## Elemental crystals: mean nearest-neighbour distance and density

The following table gives calculated values of mean nearest-neighbour distance and density for 6 elemental crystals. All values were obtained with HSE06 in the unnamed code.

```
crystal,structure,mean nearest-neighbour distance (Å),density (g/cm³)
Cu,bcc,2.501,8.77
Nb,Fddd,2.704,8.49
Ti,Fddd,2.743,4.63
Al,hcp,2.849,2.73
Bi,R-3m,3.057,9.64
Sb,I4_1/amd,3.092,7.11
```

Within this set of crystals, the density does not appear to depend on the mean nearest-neighbour distance in any systematic way. The mean nearest-neighbour distance ranges from 2.501 Å for Cu to 3.092 Å for Sb.